Listed here are 9 films that contain oxygen together with their ionisation energy and mean nearest-neighbour distance, each obtained from a PBEsol calculation in VASP.

```
crystal         crystal structure                    film  ionisation energy (eV)  mean nearest-neighbour distance (Å)
Mg2Si2SO5(100)                  –  12 Å, S at the surface                    5.86                                 1.75
ZrO2(001)                P4_2/mnm                   8.1 Å                    5.18                                 2.01
NbCuO3(11-20)                R-3c                   7.7 Å                    5.65                                 1.87
La2YCu3O6(110)               C2/m                  10.8 Å                    3.87                                 1.91
LiIO3(10-10)                 P6_3                  18.7 Å                    6.46                                 1.86
BaWO4(110)               I4_1/amd                  11.3 Å                    7.16                                 1.93
SiO2(0001)                 P3_121                   5.5 Å                    8.25                                 1.58
BeO(10-10)               wurtzite                   7.0 Å                    7.08                                 1.57
BaO(001)                rock salt                   8.4 Å                    3.15                                 2.68
```

Of the crystals in the table, BaO(001) has the largest mean nearest-neighbour distance, at 2.68 Å, and BeO(10-10) has the smallest, at 1.57 Å. As a rule, though with exceptions, a crystal whose mean nearest-neighbour distance is larger has a lower ionisation energy. Not every pair follows it, however. For BaWO4(110) the mean nearest-neighbour distance is 1.93 Å and for Mg2Si2SO5(100) it is 1.75 Å, so BaWO4(110) has the larger mean nearest-neighbour distance, but its ionisation energy of 7.16 eV is higher than the 5.86 eV found for Mg2Si2SO5(100). The crystals La2YCu3O6(110) and BaWO4(110) have nearly the same mean nearest-neighbour distance, 1.91 Å and 1.93 Å, but their ionisation energy differs clearly, at 3.87 eV and 7.16 eV.